For 16 crystals with the Heusler structure, the maximum zone-centre phonon frequency without LO shift and lattice parameter a given below were obtained from r2SCAN calculations carried out in GPAW 26.7.0. The mean atomic mass listed in the table is obtained from the formula and does not depend on the calculations.

| crystal | max. phonon at Γ, no LO shift (cm⁻¹) | a (Å) | mean atomic mass (u) |
|---|---|---|---|
| CdAg2Au | 139 | 6.6116 | 131 |
| Li2MgPb | 322 | 6.7790 | 61 |
| LiGaPd2 | 411 | 6.0094 | 72 |
| TiCo2Sn | 235 | 6.0594 | 71 |
| LiPd2As | 350 | 6.1067 | 74 |
| Al2CoIr | 362 | 5.8554 | 76 |
| LiAl2Cu | 446 | 5.9958 | 31 |
| CuAu2Sn | 119 | 6.5848 | 144 |
| NaLi2Sb | 301 | 6.8183 | 40 |
| Li2CdPd | 400 | 6.2143 | 58 |
| Al2CoRh | 351 | 5.8353 | 54 |
| LiAg2Sb | 228 | 6.7322 | 86 |
| TiAlNi2 | 333 | 5.8500 | 48 |
| YInAu2 | 149 | 6.9513 | 149 |
| Cs2BrCl | 97 | 8.4773 | 95 |
| LiSnPb2 | 142 | 7.5579 | 135 |

Lattice parameter a and maximum zone-centre phonon frequency without LO shift are negatively correlated in this set: crystals whose lattice parameter a is larger mostly have a lower maximum zone-centre phonon frequency without LO shift. One exception concerns NaLi2Sb and CuAu2Sn. The lattice parameter a is larger for NaLi2Sb (6.8183 Å) than for CuAu2Sn (6.5848 Å), whereas the maximum zone-centre phonon frequency without LO shift is higher for NaLi2Sb (301 cm⁻¹) than for CuAu2Sn (119 cm⁻¹).

The tendency is also not followed by Li2CdPd relative to TiAlNi2. The lattice parameter a is larger for Li2CdPd (6.2143 Å) than for TiAlNi2 (5.8500 Å), whereas the maximum zone-centre phonon frequency without LO shift is higher for Li2CdPd (400 cm⁻¹) than for TiAlNi2 (333 cm⁻¹). The mean lattice parameter a is 5.8841 Å for the 4 crystals that contain aluminium and 6.7419 Å for all other crystals in the table. For LiGaPd2 and TiCo2Sn, the lattice parameter a is almost the same (6.0094 Å versus 6.0594 Å), whereas the maximum zone-centre phonon frequency without LO shift differs clearly (411 cm⁻¹ versus 235 cm⁻¹).